Oxygen vacancies: maximum shift of a host atom and gap between filled and empty levels

Each row of the table is one of 10 oxygen vacancies. The columns hold maximum shift of a host atom and gap between filled and empty levels. These were obtained from calculations with PBE in VASP.

```
crystal      crystal structure                                               defect  max. shift of a host atom (Å)  gap between filled and empty levels (eV)
Mg2ZnO3                   C2/m            O vacancy (site 1 of 2), cell of 35 atoms                          0.423                                       2.3
Sr2Li2Mg2O5              P-3m1           O vacancy (next to 6 Sr), cell of 32 atoms                          0.042                                       0.3
MgZn5O6                     R3            O vacancy (site 1 of 4), cell of 23 atoms                          0.270                                       1.3
TiSi2O6                   C222  O vacancy (next to 1 Si and 1 Ti), cell of 35 atoms                          0.345                                       2.5
Ba2ZrTiO6                 P4mm           O vacancy (next to 2 Zr), cell of 29 atoms                          0.074                                       0.0
LiTi2BiO6                 Pmm2  O vacancy (next to 2 Li and 2 Ti), cell of 29 atoms                          0.291                                       0.1
SiO2                      Ima2            O vacancy (site 3 of 3), cell of 35 atoms                          0.354                                       5.3
MgZnO2                    P3m1           O vacancy (next to 4 Mg), cell of 31 atoms                          0.021                                       0.4
Si3GeO8                   Cmmm            O vacancy (site 2 of 3), cell of 23 atoms                          0.689                                       3.4
Li2V3MnO8                  R3m   O vacancy (next to 1 Mn and 3 V), cell of 27 atoms                          0.088                                       0.1
```

- Crystals with a larger gap between filled and empty levels mostly have a larger maximum shift of a host atom as well.
- The tendency does not hold for every pair. For the O vacancy in MgZnO2, the gap between filled and empty levels is larger than for the O vacancy in LiTi2BiO6 (0.4 eV and 0.1 eV), but the maximum shift of a host atom is smaller (0.021 Å and 0.291 Å).
- Consider the 3 crystals that contain silicon. Their maximum shift of a host atom averages 0.463 Å. The remaining crystals average 0.173 Å.